## Layer spacing, work function and mean nearest-neighbour distance for sheets that contain sulfur

Each row is one of 10 sheets that contain sulfur. The columns hold layer spacing, work function and mean nearest-neighbour distance. The values come from r2SCAN+rVV10 calculations run in VASP.

| crystal | form | layer spacing (Å) | work function (eV) | mean nearest-neighbour distance (Å) |
|---|---|---|---|---|
| TaW3S8 | 2 layers | 6.1396 | 5.9 | 2.408 |
| ZrHfTe2S2 | 2 layers | 6.5226 | 5.1 | 2.653 |
| TaS2 | 2 layers | 6.0818 | 5.2 | 2.469 |
| TaMoS4 | 2 layers | 6.1435 | 6.1 | 2.425 |
| NbMoS4 | 2 layers | 6.1261 | 6.2 | 2.421 |
| NbWS4 | 2 layers | 6.1526 | 6.1 | 2.419 |
| ReSnS4 | 2 layers | 8.1293 | 3.5 | 2.301 |
| NbS2 | turned 180°, S over a hollow | 6.0335 | 6.3 | 2.474 |
| ReMoS4 | 2 layers | 6.1861 | 4.6 | 2.385 |
| NbWMoS6 | 2 layers | 6.0863 | 6.0 | 2.413 |

The work function ranges from 3.5 eV for ReSnS4 to 6.3 eV for NbS2. Where the work function is larger, the layer spacing is usually smaller. TaMoS4 and TaS2 run against this tendency. The work function of TaMoS4 is larger, at 6.1 eV against 5.2 eV. Yet its layer spacing is larger, at 6.1435 Å against 6.0818 Å. The 4 crystals that contain niobium have a mean work function of 6.2 eV. The others have a mean of 5.1 eV.